The table below lists the energy above the bulk, layer spacing and ionisation energy of 7 sheets that contain bismuth, calculated with rev-vdW-DF2 in Quantum ESPRESSO.

```
crystal         form  energy above the bulk (J/m²)  layer spacing (Å)  ionisation energy (eV)
Bi2S3       3 layers                         0.295               9.30                     6.2
Bi2Se3      2 layers                         0.316               9.70                     5.8
AgBiP2Se6   2 layers                         0.292               6.73                     5.7
SrBiS2F     2 layers                         0.560              13.99                     5.4
Bi2Te3      2 layers                         0.347              10.30                     5.2
PbBi2Te4    2 layers                         0.335              14.11                     5.2
GeSnBi4Te8  2 layers                         0.323              13.87                     5.1
```

Bi2S3 tops the table for ionisation energy with 6.2 eV, while GeSnBi4Te8 comes last with 5.1 eV. The ionisation energy and the layer spacing broadly move in opposite directions: crystals with a higher ionisation energy mostly show a smaller layer spacing.

For SrBiS2F and Bi2Te3 the pattern is reversed: SrBiS2F has the higher ionisation energy (5.4 eV vs 5.2 eV) but the larger layer spacing (13.99 Å vs 10.30 Å). For the 3 entries that contain tellurium, the mean ionisation energy comes to 5.2 eV. For all other entries it is 5.8 eV.